Sulfur-doped crystals, substitution energy, density of states near the Fermi level, change in volume per atom and distance to the site's neighbours

The substitution energy, density of states near the Fermi level, change in volume per atom and distance to the site's neighbours in this table come from r2SCAN+D3(BJ)-ATM calculations in the unnamed plane-wave code and cover 8 sulfur-doped crystals.

| crystal | crystal structure | defect | substitution energy (eV) | DOS within 0.4 eV of the Fermi level (states/eV per atom) | change in volume (%) | mean distance to neighbours (Å) |
|---|---|---|---|---|---|---|
| Sc5PN4 | R-3m | S-doped, cell of 40 atoms | 1.037 | 0.15 | 2.46 | 2.43 |
| Pt3Te4 | R-3m | S-doped, cell of 28 atoms | 0.229 | 0.31 | −1.24 | 2.49 |
| Zr3CN | R3c | S-doped, cell of 30 atoms | −1.454 | 0.54 | 2.21 | 2.47 |
| BaRuO3 | P6_3/mmc | S-doped, cell of 30 atoms | 3.067 | 0.65 | 4.16 | 2.27 |
| NbO | Pm-3m | S-doped, cell of 24 atoms | 4.128 | 0.38 | 4.08 | 2.31 |
| LaCuO3 | R-3c | S-doped, cell of 40 atoms | 3.251 | 0.25 | 3.16 | 2.12 |
| Sr2Cu3O5 | Cmmm | S-doped, cell of 40 atoms | 2.276 | 0.25 | 2.72 | 2.09 |
| HfB2 | P6/mmm | S-doped, cell of 54 atoms | 5.107 | 0.17 | 1.14 | 1.98 |

As a rule, the larger the distance to the site's neighbours, the lower the substitution energy, although the trend is not strict. One case against the trend: for S-doped NbO the distance to the site's neighbours is 2.31 Å and the substitution energy is 4.128 eV, for S-doped Sr2Cu3O5 the distance to the site's neighbours is 2.09 Å and the substitution energy is 2.276 eV. The larger distance to the site's neighbours here comes with the higher substitution energy.

For the defects, I used the neutral state and the pure elements as the source and sink of atoms.